# Comparing work function and surface energy in films with (001) faces

Here we have 10 films with (001) faces, and for each one the table lists the work function and surface energy, all calculated with PBEsol in VASP.

\begin{tabular}{lrrrr}
\hline
crystal & crystal structure & film & work function (eV) & surface energy (J/m²) \\
\hline
Au(001) & I4/mmm & 5.7 Å & 4.906 & 1.42 \\
ZrAs2(001) & Pnma & 4.5 Å & 4.859 & 1.23 \\
RuGe(001) & P2\_13 & 9.7 Å & 4.668 & 1.92 \\
OsSbSe(001) & P2\_1/c & 11.8 Å & 4.659 & 1.32 \\
CoGe(001) & P2\_13 & 6.9 Å & 4.582 & 1.59 \\
BeInN(001) & Cmce & 10.1 Å & 4.433 & 1.63 \\
HfNi(001) & Cmcm & 10.0 Å & 4.118 & 2.24 \\
Ta2WSi6(001) & C222 & 13.1 Å & 4.074 & 2.48 \\
Hf2NbC3(001) & I4/mmm & 6.8 Å & 3.580 & 1.93 \\
Ti4VCN4(001) & Immm & 22.3 Å & 3.397 & 3.00 \\
\hline
\end{tabular}

Broadly, crystals with a higher surface energy have a smaller work function, though not every pair follows this. Take RuGe(001) and CoGe(001), though. The surface energy of RuGe(001) is higher, 1.92 J/m² to 1.59 J/m², but its work function, at 4.668 eV, is larger than the 4.582 eV of CoGe(001).